The maximum shift of a host atom and defect formation energy of carbon interstitials from calculation

For each of 6 carbon interstitials, the table gives the maximum shift of a host atom and defect formation energy as calculated with LDA in the unnamed plane-wave code.

| crystal | crystal structure | defect | max. shift of a host atom (Å) | defect formation energy (eV) |
|---|---|---|---|---|
| Al4C3 | R-3m | C interstitial, cell of 29 atoms | 0.67 | 3.561 |
| WMoN2 | P3m1 | C interstitial, cell of 37 atoms | 1.10 | 1.066 |
| TiAg | P4/nmm | C interstitial, cell of 33 atoms | 0.22 | −0.240 |
| Pd | fcc | C interstitial, cell of 28 atoms | 0.05 | 0.570 |
| Nb3Sb | P4_2/mmc | C interstitial, −2.4% biaxial strain in the (001) plane, cell of 33 atoms | 0.33 | 2.483 |
| MnCoNi3Pt3 | P-4m2 | C interstitial, cell of 33 atoms | 0.13 | 0.846 |

The largest maximum shift of a host atom in the table belongs to the C interstitial in WMoN2 (1.10 Å), the smallest to the C interstitial in Pd (0.05 Å). The maximum shift of a host atom and the defect formation energy tend to move together in this set: crystals with a larger maximum shift of a host atom usually have a higher defect formation energy. Against this trend, the C interstitial in WMoN2 has a defect formation energy of 1.066 eV, which is lower than the 3.561 eV of the C interstitial in Al4C3, although its maximum shift of a host atom of 1.10 Å is larger than the 0.67 Å of the C interstitial in Al4C3. The defects carry no charge, and each energy is for exchange of atoms with the pure elements.